Table of layer spacing and band gap for sheets that contain molybdenum

Calculated quantities: layer spacing and band gap. Set: 9 sheets that contain molybdenum. Method: LDA. Program: CP2K 2026.2.

```
crystal                            form  layer spacing (Å)  band gap (eV)
VMoS4                          3 layers               5.83          0.000
ZrMoS4                         2 layers               5.86          0.000
MoSnS4                         2 layers               5.56          0.000
MoAsBr                         4 layers               6.43          0.000
MoAsF                          2 layers               5.92          0.609
MoTeSe    turned 180°, Te over a hollow               6.79          0.787
Mo2TeSe3                       2 layers               6.59          0.924
MoTe2     turned 180°, Te over a hollow               7.13          1.109
MoS2                 parallel, S over S               6.61          1.547
```

For the subset of 3 crystals that contain tellurium, the average band gap is 0.940 eV. The complementary subset averages 0.359 eV. The data show a tendency for a larger band gap to go with a larger layer spacing. The tendency does not hold for MoAsF compared with MoAsBr. Although the band gap of MoAsF is larger (0.609 eV against 0.000 eV), its layer spacing, 5.92 Å, is smaller than the 6.43 Å of MoAsBr.